# Density of states near the Fermi level and substitution energy of indium-doped crystals

Below are calculated density of states near the Fermi level and substitution energy for 15 indium-doped crystals. Method: PBE, program: VASP.

| crystal | crystal structure | defect | DOS within 0.4 eV of the Fermi level (states/eV per atom) | substitution energy (eV) |
|---|---|---|---|---|
| Pt3IrSi4 | Pm | In-doped, cell of 32 atoms | 0.2 | 1.045 |
| LiPt2Sn | P6_3/mmc | In-doped, cell of 32 atoms | 0.4 | 0.231 |
| LiPd3 | Cu3Au type | In-doped, cell of 32 atoms | 0.8 | −0.435 |
| NiSi2 | fluorite | In-doped, cell of 24 atoms | 0.3 | 1.052 |
| Ir3RuO8 | Cmmm | In-doped, cell of 24 atoms | 0.5 | −1.097 |
| ScHf3Al12 | P4mm | In-doped, cell of 32 atoms | 0.3 | 0.512 |
| Mo3Si | Fm-3m | In-doped, cell of 32 atoms | 0.8 | 2.110 |
| CuPdSi2Ge2 | R3m | In-doped, cell of 24 atoms | 0.4 | −0.247 |
| WSiC2 | P6_3mc | In-doped, cell of 32 atoms | 0.4 | 2.364 |
| GaPt6Sn | P4/mmm | In-doped, cell of 32 atoms | 0.5 | 0.087 |
| Al5W | P6_322 | In-doped, cell of 36 atoms | 0.2 | 1.302 |
| ScCuSi | P-62m | In-doped, cell of 27 atoms | 0.3 | 1.107 |
| CuAuSnBi | P3m1 | In-doped, cell of 36 atoms | 0.4 | −0.006 |
| Si3C | R3m | In-doped, cell of 28 atoms | 0.1 | −0.368 |
| Ti2SiGe | Pmmm | In-doped, cell of 32 atoms | 0.7 | 1.184 |

In-doped WSiC2 has the highest substitution energy in the table at 2.364 eV, and In-doped Ir3RuO8 the lowest at −1.097 eV. There is no clear trend linking density of states near the Fermi level to substitution energy among these crystals. Defect energies are given for neutral defects, with atoms exchanged with the pure elements.